This table lists the mean nearest-neighbour distance and density of 18 crystals that contain silicon, calculated with WC in ABINIT. No calculation is needed for the mean atomic mass, since the formula fixes it.

```
crystal                    mean atomic mass (u)  mean nearest-neighbour distance (Å)  density (g/cm³)
SiO2 (C222_1)                             20.03                                1.608              2.1
SiO2 (P3_121)                             20.03                                1.613              2.6
SiO2 (Fd-3m)                              20.03                                1.607              2.0
SiO2 (P6_222)                             20.03                                1.610              2.4
SiO2 (P3_221)                             20.03                                1.613              2.5
SiC (zinc blende)                         20.05                                1.886              3.2
SiC (wurtzite)                            20.05                                1.882              3.2
CaSiO3 (cubic perovskite)                 23.23                                1.930              4.3
TiSiO4 (F-43m)                            23.32                                1.652              1.9
SiGeO4 (Cmmm)                             27.45                                1.807              5.3
Si5Ge (P3m1)                              35.51                                2.357              2.9
Si5Ge (I-4m2)                             35.51                                2.361              2.9
HfSiO4 (Cmmm)                             45.10                                1.844              7.4
YSi2 (P6/mmm)                             48.36                                2.585              4.3
SiGe (zinc blende)                        50.36                                2.399              3.9
WSi2 (I4/mmm)                             80.00                                2.598              9.9
WSi2 (P6/mmm)                             80.00                                2.521              9.6
SiSn3 (P-4m2)                             96.05                                2.680              5.2
```

Among these, WSi2 (I4/mmm) has the highest density (9.9 g/cm³) and TiSiO4 has the lowest density (1.9 g/cm³). Crystals with a higher density tend to have a higher mean atomic mass as well. SiO2 (P3_121) and TiSiO4 go against the trend. With 2.6 g/cm³ against 1.9 g/cm³, SiO2 (P3_121) has the higher density, yet its mean atomic mass of 20.03 u is lower than the 23.32 u of TiSiO4. Although its atoms are heavier, TiSiO4 is less dense than SiO2 (P3_121). This comes down to volume per atom, which is 20.507 Å³ for TiSiO4 and 12.976 Å³ for SiO2 (P3_121). Density is mean atomic mass over volume per atom, and here the difference in volume outweighs the difference in mass.